For this exercise we took 13 point defects in crystals that contain titanium and calculated their density of states near the Fermi level, change in volume per atom and distance to the site's neighbours with r2SCAN, using the unnamed code. The results are in the table.

\begin{tabular}{lrrrrr}
\hline
crystal & crystal structure & defect & DOS within 0.4 eV of the Fermi level (states/eV per atom) & change in volume (\%) & mean distance to neighbours (Å) \\
\hline
Ti3CN2 & P-3m1 & 25\% B & 0.3 & 3.097 & 2.221 \\
Ti3Au & Pm-3n & Hf-doped, cell of 32 atoms & 1.0 & 1.000 & 2.994 \\
Ti & hcp & V-doped, cell of 36 atoms & 1.1 & -0.630 & 2.870 \\
Ti3SiC2 & P6\_3/mmc & O-doped, cell of 48 atoms & 0.3 & -0.475 & 2.158 \\
Ti3VSi2Ge2 & Pmmm & Sn-doped, cell of 32 atoms & 0.6 & 1.560 & 2.844 \\
Ti4As3 & I-43d & Sc-doped, cell of 28 atoms & 0.7 & 1.179 & 2.796 \\
Ti4Al3Ga & Pmmm & Nb-doped, cell of 32 atoms & 0.7 & 0.207 & 2.834 \\
TiTaSi2 & P-6m2 & Mo-doped, cell of 36 atoms & 0.5 & -0.390 & 2.778 \\
TiAu & P4/nmm & Cu-doped, cell of 32 atoms & 0.5 & -0.921 & 2.948 \\
Zr3TiWC5 & R3m & 16.7\% Hf & 0.2 & -0.448 & 2.296 \\
TiC & rock salt & Mg-doped, cell of 54 atoms & 0.2 & 0.492 & 2.237 \\
TiVRuC & P-3m1 & 12.5\% Ir & 0.7 & 0.111 & 2.790 \\
Ba2TiRuO6 & Fm-3m & Zr-doped, cell of 40 atoms & 0.2 & 2.062 & 2.065 \\
\hline
\end{tabular}

As a rule, a higher density of states near the Fermi level went along with a larger distance to the site's neighbours in this table. The rule was a tendency, and it had exceptions. The trend did not hold for every pair. Sc-doped Ti4As3 had the higher density of states near the Fermi level (0.7 states/eV per atom against 0.5 states/eV per atom), yet its distance to the site's neighbours (2.796 Å) was smaller than that of Cu-doped TiAu (2.948 Å). The mean distance to the site's neighbours was 2.340 Å for the 5 crystals that contain carbon and 2.766 Å for all the others.